Collected here are the mean nearest-neighbour distance, minimum direct gap and maximum zone-centre phonon frequency without LO shift of 9 crystals that contain oxygen, as obtained from RPBE calculations in SIESTA.

| crystal | mean nearest-neighbour distance (Å) | minimum direct gap (eV) | max. phonon at Γ, no LO shift (cm⁻¹) |
|---|---|---|---|
| SiO2 (P6_3/mmc) | 1.6295 | 5.893 | 1199.5 |
| NaYO2 (I4_1/amd) | 2.3213 | 4.243 | 397.1 |
| NbPO5 (P4/nmm) | 1.6139 | 3.355 | 1118.0 |
| Ba2LaNbO6 (Fm-3m) | 2.2806 | 2.969 | 756.8 |
| TaNbAg2O6 (R3) | 2.0588 | 2.248 | 868.5 |
| BaTiO3 (cubic perovskite) | 2.1960 | 1.875 | 443.7 |
| KAsO2 (R-3m) | 2.4048 | 1.569 | 412.3 |
| ZnO (P4_2/mnm) | 1.9952 | 1.084 | 554.4 |
| Na2O (Pn-3m) | 2.2158 | 0.694 | 399.4 |

Among these crystals, the highest maximum zone-centre phonon frequency without LO shift belongs to SiO2 (1199.5 cm⁻¹) and the lowest maximum zone-centre phonon frequency without LO shift to NaYO2 (397.1 cm⁻¹). On the whole, a larger mean nearest-neighbour distance goes with a lower maximum zone-centre phonon frequency without LO shift in this table.

Against this trend, Ba2LaNbO6 has a larger mean nearest-neighbour distance than BaTiO3 (2.2806 Å and 2.1960 Å), but a maximum zone-centre phonon frequency without LO shift that is higher, 756.8 cm⁻¹ as opposed to 443.7 cm⁻¹. A mean maximum zone-centre phonon frequency without LO shift of 914.4 cm⁻¹ is found for the 3 crystals that contain niobium, compared with 567.7 cm⁻¹ for the others.